For 10 point defects in crystals that contain magnesium, maximum atomic spin moment and gap between filled and empty levels were calculated with PBE+D3(BJ) using CP2K. The results are given below. Structures used in these calculations had been relaxed with PBE.

| crystal | crystal structure | defect | max. spin moment of an atom (μB) | gap between filled and empty levels (eV) |
|---|---|---|---|---|
| MgF2 | P4_2/mnm | O-doped, +1.5% biaxial strain in the (001) plane, cell of 24 atoms | 1.0 | 1.8 |
| CaMgF4 | Cmmm | Sb-doped, cell of 24 atoms | 1.0 | 1.2 |
| MgZnCdO3 | Imm2 | Cu-doped, cell of 30 atoms | 0.7 | 0.5 |
| Mg2SiSnN4 | I-4 | Si vacancy, cell of 31 atoms | 0.9 | 0.2 |
| Mg2B2O5 | P-1 | 12.5% Ga | 0.7 | 0.1 |
| Mg2Zn3O5 | R3m | 20% N | 1.0 | 0.0 |
| MgO | P6_3/mmc | Mg vacancy, cell of 31 atoms | 0.4 | 0.0 |
| Mg3Zn2O5 | R-3m | Zn vacancy, cell of 39 atoms | 0.2 | 0.0 |
| Mg5Zn2O7 | C2/m | Zn vacancy, cell of 27 atoms | 0.3 | 0.0 |
| Mg4Si3SnN8 | C2 | Mg vacancy (site 3 of 3), cell of 31 atoms | 0.5 | 0.0 |

Splitting the table into the 6 crystals that contain oxygen and the remainder gives mean maximum atomic spin moments of 0.6 μB and 0.8 μB, respectively. Crystals with a larger maximum atomic spin moment mostly have a larger gap between filled and empty levels as well. Compare Mg2Zn3O5 with 20% N (maximum atomic spin moment 1.0 μB, gap between filled and empty levels 0.0 eV) with Cu-doped MgZnCdO3 (maximum atomic spin moment 0.7 μB, gap between filled and empty levels 0.5 eV). Here the crystal with the larger maximum atomic spin moment has the smaller gap between filled and empty levels.